Here are 11 films with (110) faces. Their surface energy and mean nearest-neighbour distance were calculated with EAM in LAMMPS.

| crystal | crystal structure | film | surface energy (J/m²) | mean nearest-neighbour distance (Å) |
|---|---|---|---|---|
| MgAg2(110) | C2/m | 5.9 Å | 0.81 | 2.822 |
| Fe2CoNi(110) | Pmmm | 6.1 Å | 1.59 | 2.484 |
| TaAlCo2(110) | Heusler | 8.3 Å | 1.64 | 2.576 |
| AlFeCo2(110) | P4/mmm | 4.0 Å | 1.66 | 2.459 |
| CoCuAuPt(110) | Pmm2 | 4.4 Å | 1.77 | 2.552 |
| TaWMo2(110) | Heusler | 4.5 Å | 2.27 | 2.689 |
| TiMo6(110) | C2/m | 8.6 Å | 2.29 | 2.685 |
| WMo(110) | CsCl type | 17.9 Å | 2.39 | 2.727 |
| Al2CoNi(110) | P4/mmm | 6.0 Å | 2.45 | 2.428 |
| WMo3(110) | Cmme | 6.5 Å | 2.65 | 2.668 |
| Fe4CoPt5(110) | P4/mmm | 7.6 Å | 2.65 | 2.573 |

There is no clear relation between the mean nearest-neighbour distance and the surface energy in this table. For the 4 entries that contain molybdenum, the surface energy averages 2.40 J/m². The remaining ones average 1.80 J/m².